We calculated the lattice parameter a and formation energy of 7 crystals of space group P6_3/mmc that contain beryllium with PET-OMat-S in UPET 0.3.1. The results are collected in the table below.

```
crystal   a (Å)  formation energy (eV/atom)
ZrBeSi   3.7302                       −0.75
MnBe2    4.1514                       −0.30
Be3GeC2  3.0518                        0.48
VBe2     4.3627                       −0.24
Be2Ru    4.3355                       −0.34
Be2Os    4.3672                       −0.29
Be2Fe    4.1710                       −0.29
```

The lattice parameter a is largest for Be2Os, at 4.3672 Å, and smallest for Be3GeC2, at 3.0518 Å. For these crystals, the lattice parameter a and the formation energy are not related in any obvious way.